For this exercise we take 13 crystals that contain copper and tabulate their mean nearest-neighbour distance and density of states near the Fermi level, values that were calculated with SCAN using GPAW 26.7.0. The mean atomic mass is fixed by the formula, so it is not among the calculated results.

| crystal | structure | mean atomic mass (u) | mean nearest-neighbour distance (Å) | DOS within 0.2 eV of the Fermi level (states/eV per atom) |
|---|---|---|---|---|
| Cu2AgSb | F-43m | 89.18 | 2.772 | 0.29 |
| Al2NiCu | P3m1 | 44.05 | 2.447 | 0.40 |
| TiAl4Cu | I4/mmm | 36.56 | 2.629 | 0.83 |
| ZrCdCu2 | Heusler | 82.68 | 2.737 | 0.32 |
| CuPd | CsCl type | 84.98 | 2.578 | 0.88 |
| Cu3Sb | Fm-3m | 78.10 | 2.661 | 0.28 |
| CeZnCu | Imm2 | 89.68 | 2.692 | 1.70 |
| MgCuSn | half-Heusler | 68.85 | 2.661 | 0.33 |
| Cu2AuSn | F-43m | 110.69 | 2.732 | 0.21 |
| Al3CoCu2 | Fmm2 | 44.50 | 2.424 | 0.41 |
| Ti2CuAu | P4mm | 89.06 | 2.667 | 0.53 |
| ZrCu2Ag | Heusler | 81.55 | 2.707 | 0.65 |
| AlInCu | half-Heusler | 68.45 | 2.590 | 0.27 |

Of all the crystals in the table, Cu2AgSb has the largest mean nearest-neighbour distance, 2.772 Å, and Al3CoCu2 the smallest, 2.424 Å. Broadly speaking, the crystals with a higher mean atomic mass are also those with a larger mean nearest-neighbour distance, though the link is a tendency rather than a rule. CuPd and MgCuSn go against this tendency. CuPd has the higher mean atomic mass (84.98 u against 68.85 u), yet its mean nearest-neighbour distance is smaller: 2.578 Å against 2.661 Å.